## Worked example: mean nearest-neighbour distance and band gap of films that contain lithium

In this exercise we work with 11 films that contain lithium, whose mean nearest-neighbour distance and band gap were computed at the PBE level in Quantum ESPRESSO.

| crystal | crystal structure | film | mean nearest-neighbour distance (Å) | band gap (eV) |
|---|---|---|---|---|
| Na2LiF3(10-10) | P-3m1 | 11.0 Å | 2.0503 | 5.08 |
| Li2HfF6(11-20) | P-31m | 7.5 Å | 1.8978 | 4.52 |
| LiTaO3(11-20) | R-3 | 7.9 Å | 1.9171 | 4.12 |
| Li2WGeO6(11-20) | R-3 | 10.1 Å | 1.8458 | 2.17 |
| LiBC5(010) | Amm2 | 7.6 Å | 1.4983 | 0.63 |
| Na3Li3Bi2(11-20) | P-6m2 | 13.0 Å | 2.9657 | 0.19 |
| LiGaCuPTe(110) | – | 10 Å, Cu at the surface | 2.4787 | 0.00 |
| Li3Al5Cd2(110) | – | 11 Å, Cd at the surface | 2.7498 | 0.00 |
| LiY3Ag(100) | – | 8 Å, Li at the surface | 3.0407 | 0.00 |
| LiCuPd2(110) | Heusler | 8.5 Å | 2.5692 | 0.00 |
| LiInO(110) | P4/mmm | 10.7 Å | 2.1130 | 0.00 |

Mean nearest-neighbour distance and band gap tend to move in opposite directions here, a larger mean nearest-neighbour distance mostly coming with a smaller band gap. Against the tendency, Na2LiF3(10-10) combines a larger mean nearest-neighbour distance than LiBC5(010) (2.0503 Å against 1.4983 Å) with a band gap that is larger (5.08 eV against 0.63 eV). Reading down the column, LiY3Ag(100) has the largest mean nearest-neighbour distance, 3.0407 Å, and LiBC5(010) the smallest, 1.4983 Å.